The table below lists formation energy, maximum zone-centre phonon frequency without LO shift, minimum optical phonon frequency and band gap for 7 crystals of space group Fddd, calculated with r2SCAN in the unnamed plane-wave code.

| crystal | formation energy (eV/atom) | max. phonon at Γ, no LO shift (cm⁻¹) | min. optical phonon at Γ (cm⁻¹) | band gap (eV) |
|---|---|---|---|---|
| Ga2Ru | −0.44 | 292 | 79 | 0.27 |
| LiAuS | −0.84 | 354 | 23 | 1.79 |
| TaSi2 | −0.43 | 436 | 150 | 0.00 |
| TiSi2 | −0.53 | 440 | 196 | 0.00 |
| Al2Ru | −0.77 | 476 | 132 | 0.17 |
| LiAuO | −0.99 | 519 | −162 | 0.93 |
| Na2SO4 | −1.97 | 1150 | 84 | 5.94 |

In most pairs of crystals, the one with the higher formation energy has the smaller band gap. The tendency does not hold for Ga2Ru and TiSi2. Although Ga2Ru has the higher formation energy, −0.44 eV/atom compared with −0.53 eV/atom, its band gap of 0.27 eV is larger than the 0.00 eV of TiSi2.

When the table shows a phonon frequency below zero, it should be read as imaginary. That points to a structure that is not stable as it stands in this form.